The table lists the minimum direct gaps of 16 crystals that contain tin, calculated with PBE in VASP 6.6.1. Unlike the other columns, the mean atomic mass comes from the formula alone and was not calculated.

```
crystal	structure	mean atomic mass (u)	minimum direct gap (eV)
Sn4PbTe5	I4/mmm	132	0.179
SrSn3Te4	Pm-3m	119	0.252
InCo3SnS2	R-3m	68	0.342
HfSnS3O	Cm	68	0.411
Sn4Se5S3	Cm	80	0.411
Si2Sn	C2/m	58	0.575
ZnSnPb6Te8	P2/m	153	0.625
PtSnSe2S2	Imm2	89	0.678
Zn4SnS5	I-4m2	54	1.443
SnSeS	I2_12_12_1	77	1.571
ZrIn2SnO6	R32	54	1.606
CsSnF3	cubic perovskite	62	1.731
K2SnBr6	P2_1/c	75	1.809
Ba4TiSn3O12	Im-3m	57	2.008
LiGaSn2O6	R3	41	2.022
Sr3ZrSn2O9	P-3m1	49	3.071
```

The largest minimum direct gap belongs to Sr3ZrSn2O9, at 3.071 eV. The smallest minimum direct gap belongs to Sn4PbTe5, at 0.179 eV. On the whole, the minimum direct gap and the mean atomic mass move in opposite directions: where the minimum direct gap is larger, the mean atomic mass is mostly lower. The trend does not hold for PtSnSe2S2 and InCo3SnS2. Although PtSnSe2S2 has the larger minimum direct gap, 0.678 eV compared with 0.342 eV, its mean atomic mass of 89 u is higher than that of InCo3SnS2, 68 u. A mean minimum direct gap of 0.352 eV is found for the 3 crystals that contain tellurium, against 1.360 eV for the remaining ones.